Values of density of states near the Fermi level and maximum shift of a host atom for 11 point defects in crystals that contain oxygen are given below. They were computed with the unnamed code using PBE.

| crystal | crystal structure | defect | DOS within 0.4 eV of the Fermi level (states/eV per atom) | max. shift of a host atom (Å) |
|---|---|---|---|---|
| Fe2O3 | R-3c | Fe vacancy, cell of 39 atoms | 0.738 | 0.16 |
| LaCoO3 | R-3c | Co vacancy, cell of 39 atoms | 0.616 | 0.21 |
| IrO2 | P4_2/mnm | Ir vacancy, cell of 23 atoms | 0.559 | 0.15 |
| TiIr2RuO8 | Pmmm | Ir vacancy (site 1 of 2), cell of 23 atoms | 0.553 | 0.21 |
| TiRuO4 | P-42_1m | Ti-on-Ru antisite, cell of 24 atoms | 0.434 | 0.10 |
| NiAgO2 | R-3m | O vacancy, cell of 27 atoms | 0.424 | 0.25 |
| Ba2TiTaO6 | P4/mmm | Ti interstitial, cell of 31 atoms | 0.303 | 0.46 |
| Y2BiO2 | I4/mmm | Y vacancy, cell of 24 atoms | 0.257 | 0.28 |
| TiVO4 | Pc | Ti vacancy, cell of 35 atoms | 0.198 | 0.45 |
| Sr2CuO3 | Immm | Sr vacancy, cell of 29 atoms | 0.172 | 0.21 |
| Ag5SnPbO6 | P312 | Pb interstitial, cell of 27 atoms | 0.134 | 1.64 |

A larger maximum shift of a host atom mostly goes with a lower density of states near the Fermi level. One exception: maximum shift of a host atom is 0.21 Å for the Co vacancy in LaCoO3 and 0.10 Å for the Ti-on-Ru antisite in TiRuO4, while density of states near the Fermi level is 0.616 states/eV per atom for the Co vacancy in LaCoO3 and 0.434 states/eV per atom for the Ti-on-Ru antisite in TiRuO4, so the density of states near the Fermi level of the Co vacancy in LaCoO3 is higher despite its larger maximum shift of a host atom. Likewise, the Ti interstitial in Ba2TiTaO6 (maximum shift of a host atom 0.46 Å, density of states near the Fermi level 0.303 states/eV per atom) and the Sr vacancy in Sr2CuO3 (maximum shift of a host atom 0.21 Å, density of states near the Fermi level 0.172 states/eV per atom) do not follow the tendency: the Ti interstitial in Ba2TiTaO6 has the larger maximum shift of a host atom, but its density of states near the Fermi level is higher. Of all entries, the Pb interstitial in Ag5SnPbO6 has the largest maximum shift of a host atom, at 1.64 Å, and the Ti-on-Ru antisite in TiRuO4 the smallest, at 0.10 Å.